### Young's modulus, mean nearest-neighbour distance and transverse speed of sound for crystals that contain cadmium

The table lists the Young's modulus, mean nearest-neighbour distance and transverse speed of sound of 10 crystals that contain cadmium. All values were calculated with PET-OMat-S in UPET.

| crystal | Young's modulus (GPa) | mean nearest-neighbour distance (Å) | transverse speed of sound (km/s) |
|---|---|---|---|
| HgCdSe2 (R3m) | 38.96 | 2.6969 | 1.498 |
| Cd4TeSe3 (P-43m) | 39.83 | 2.7197 | 1.664 |
| MgZnCd2Te3Se (Pmm2) | 40.88 | 2.6859 | 1.761 |
| Cd4TeS3 (P-43m) | 41.62 | 2.6246 | 1.772 |
| LiCdAgSiSe4 (I-4) | 43.17 | 2.4342 | 1.876 |
| Cd3NiS4 (Amm2) | 44.33 | 2.4039 | 1.877 |
| Mg2ZnCd2Ni (F222) | 56.38 | 2.6718 | 1.869 |
| ZnCdP4 (F222) | 72.98 | 2.3229 | 2.720 |
| MnZn2CdO4 (P3m1) | 87.26 | 2.0381 | 2.436 |
| ZnCd5W2N8 (P1) | 105.63 | 2.0191 | 2.283 |

Top of the range in transverse speed of sound: ZnCdP4, 2.720 km/s. Bottom: HgCdSe2, 1.498 km/s. A higher transverse speed of sound usually goes with a smaller mean nearest-neighbour distance in this table.

The trend fails for ZnCdP4 against ZnCd5W2N8. Transverse speed of sound: 2.720 km/s and 2.283 km/s. Mean nearest-neighbour distance: 2.3229 Å and 2.0191 Å. The mean nearest-neighbour distance of ZnCdP4 is larger despite the higher transverse speed of sound. The 5 crystals that contain zinc have a mean transverse speed of sound of 2.214 km/s. The rest average 1.737 km/s.